The mean nearest-neighbour distance and electron–phonon coupling constant of crystals that contain copper

This table collects calculated values of mean nearest-neighbour distance and electron–phonon coupling constant for 8 crystals that contain copper. The calculations used PBEsol as implemented in the unnamed plane-wave code.

```
crystal,mean nearest-neighbour distance (Å),electron–phonon coupling λ
AlCuRu2 (I-4m2),2.62,0.9
Al6Cu (R-3),2.72,0.5
NiCu2Sn (Amm2),2.56,0.3
Zr3Al3Cu2Pt (P-62m),2.60,0.3
GaNiCu (P3m1),2.46,0.3
Cu3Pd (P6_3/mmc),2.55,0.1
NiCu3 (P6_3/mmc),2.49,0.1
NiCu2 (Cmcm),2.46,0.1
```

As a rule, a larger mean nearest-neighbour distance goes with a larger electron–phonon coupling constant, though the rule need not hold for every pair. The tendency does not hold for Cu3Pd and GaNiCu. Although the mean nearest-neighbour distance is larger for Cu3Pd, at 2.55 Å compared with 2.46 Å, its electron–phonon coupling constant of 0.1 is smaller than the 0.3 of GaNiCu.